**Poisson's ratio, minimum optical phonon frequency, elastic constant C11 and shear modulus of crystals of four elements**

Below, 17 crystals of four elements are compared by their Poisson's ratio, minimum optical phonon frequency, elastic constant C11 and shear modulus. Every entry is a calculated result, obtained with PET-OMAD-S in UPET.

```
crystal            Poisson's ratio  min. optical phonon at Γ (cm⁻¹)  C11 (GPa)  shear modulus (GPa)
Ta2Nb2VN5 (P-6m2)           0.2322                            81.69     556.83                201.9
HfVWC3 (P3m1)               0.2455                           101.08     516.01                177.5
ZrTiCN (P4/mmm)             0.2226                           240.51     462.45                159.6
HfNb3CN3 (Pm-3m)            0.2625                          −118.90     614.46                157.5
HfTlIrRu (F-43m)            0.3143                           136.28     279.57                 86.1
TiTaVAl5 (P4/mmm)           0.2471                           139.42     181.38                 73.8
LiMgPtSn (F-43m)            0.3112                           118.16     110.91                 39.1
BaMgAgGe2 (I-4m2)           0.2269                            58.77      99.34                 36.0
ScZnAlPd (F-43m)            0.3559                           107.54     133.15                 35.9
Al4SbAs2P (P-42m)           0.2742                            77.35      97.11                 35.0
AlGa3SbAs3 (P3m1)           0.2678                            40.54     104.33                 32.6
Zn6Cd2SeS7 (P3m1)           0.3272                            25.29     105.28                 26.9
TiAgPtRu (F-43m)            0.4373                           135.86     206.49                 26.6
MgZn3Te2S2 (P3m1)           0.3169                            35.14      87.34                 22.8
GaAgSnS4 (I-4)              0.2748                            56.53      46.77                 17.9
Cd4Te2SeS (R3m)             0.3521                            24.96      69.62                 15.0
InCuAu2Bi (P3m1)            0.4458                            47.76     114.31                 10.0
```

In general, the shear modulus rises with the elastic constant C11, though not in every case. TiAgPtRu and BaMgAgGe2 run against this tendency. TiAgPtRu has the higher elastic constant C11 (206.49 GPa against 99.34 GPa), yet its shear modulus is lower (26.6 GPa against 36.0 GPa). The elastic constant C11 ranges from 46.77 GPa for GaAgSnS4 to 614.46 GPa for HfNb3CN3. A mean elastic constant C11 of 544.58 GPa is found for the 3 crystals that contain nitrogen. The rest of the table gives a mean of 153.69 GPa. Imaginary phonon frequencies appear in the table with a minus sign. A structure with such a mode is not stable in its present form. Calculations of this kind do not show whether all of these crystals can be made. Some of them exist only on paper.